Here are the calculated band gaps for 11 crystals of two elements, obtained with LDA in GPAW 26.7.0. These values rest on structures relaxed with HSE06+D3. The mean atomic mass column comes from the formula, not from the calculations. The band gaps from LDA are usually smaller than measured band gaps.

| crystal | band gap (eV) | mean atomic mass (u) |
|---|---|---|
| HgS (P3_221) | 1.519 | 116.3 |
| ZrS3 (P2_1/m) | 0.884 | 46.9 |
| SiI3 (R-3) | 2.836 | 102.2 |
| HgBr (I4/mmm) | 2.076 | 140.2 |
| GeI3 (R-3) | 1.850 | 113.3 |
| GeS2 (P2_1/c) | 2.359 | 45.6 |
| HgCl (I4/mmm) | 2.568 | 118.0 |
| AsCl5 (C2/m) | 0.713 | 42.0 |
| CO2 (P4_2/mnm) | 6.317 | 14.7 |
| BiS2 (C2/m) | 0.983 | 91.0 |
| AsSe2 (C2) | 1.053 | 77.6 |

CO2 has the largest band gap in the table (6.317 eV). The smallest band gap belongs to AsCl5 (0.713 eV). For this set, the band gap and the mean atomic mass appear unrelated.